The table below gives the density of states near the Fermi level and substitution energy of 8 lead-doped crystals, all calculated with r2SCAN in VASP 6.6.1.

```
crystal     crystal structure                      defect  DOS within 0.4 eV of the Fermi level (states/eV per atom)  substitution energy (eV)
Zr2TaNbN4                Pmm2  Pb-doped, cell of 32 atoms                                                      0.335                     6.481
TaAl3                  I4/mmm  Pb-doped, cell of 36 atoms                                                      0.189                     2.828
HfTi2TaSi8                 Pm  Pb-doped, cell of 24 atoms                                                      0.317                     6.012
RuBiO3                    R3c  Pb-doped, cell of 30 atoms                                                      0.654                    -0.290
AgSbTe2                  R-3m  Pb-doped, cell of 28 atoms                                                      0.204                    -0.202
TiAl6Mo                  C2/m  Pb-doped, cell of 48 atoms                                                      0.327                     4.854
Ga5Pd                  I4/mcm  Pb-doped, cell of 24 atoms                                                      0.234                     1.381
Cu2Sb                  P4/nmm  Pb-doped, cell of 24 atoms                                                      0.285                     0.414
```

In this table the highest substitution energy belongs to Pb-doped Zr2TaNbN4 (6.481 eV) and the lowest to Pb-doped RuBiO3 (-0.290 eV). The density of states near the Fermi level and the substitution energy show no clear relation in this table. Splitting the table gives a mean substitution energy of 5.107 eV for the 3 crystals that contain tantalum and of 1.231 eV for all others. The defects are neutral, and their energies are for atoms exchanged with the pure elements.